Calculated gap between filled and empty levels and defect formation energy across sulfur interstitials in crystals that contain sulfur

The table below lists the gap between filled and empty levels and defect formation energy of 12 sulfur interstitials in crystals that contain sulfur, all calculated with PBEsol in VASP.

```
crystal     crystal structure                            defect  gap between filled and empty levels (eV)  defect formation energy (eV)
LiSbS3                    R3c  S interstitial, cell of 31 atoms                                      0.00                          0.04
Mg3ZnTe2S2               Cmm2  S interstitial, cell of 33 atoms                                      1.66                          0.13
Cd2TeS                  P-4m2  S interstitial, cell of 33 atoms                                      0.68                          0.68
K2HfSb2S6                 P-3  S interstitial, cell of 34 atoms                                      1.46                          0.71
Mg2SnPb3S6               P3m1  S interstitial, cell of 37 atoms                                      0.00                          1.12
Mg6SeS5                  P3m1  S interstitial, cell of 37 atoms                                      2.23                          1.14
Cd4Se3S                  P3m1  S interstitial, cell of 33 atoms                                      0.45                          1.22
CdHgS2                   P3m1  S interstitial, cell of 37 atoms                                      0.03                          1.23
ZrTiS4                 P2_1/m  S interstitial, cell of 25 atoms                                      0.43                          1.47
MnCr2S4                spinel  S interstitial, cell of 29 atoms                                      0.08                          1.49
MgZn2S3                  P3m1  S interstitial, cell of 25 atoms                                      1.96                          1.72
Sb4Te3S3                  P-1  S interstitial, cell of 31 atoms                                      0.00                          1.83
```

A mean gap between filled and empty levels of 1.46 eV applies to the 4 crystals that contain magnesium, against 0.39 eV for all other entries. For these crystals, gap between filled and empty levels and defect formation energy do not follow each other in any clear way. All defects are neutral, and their energies refer to atoms exchanged with the pure elements.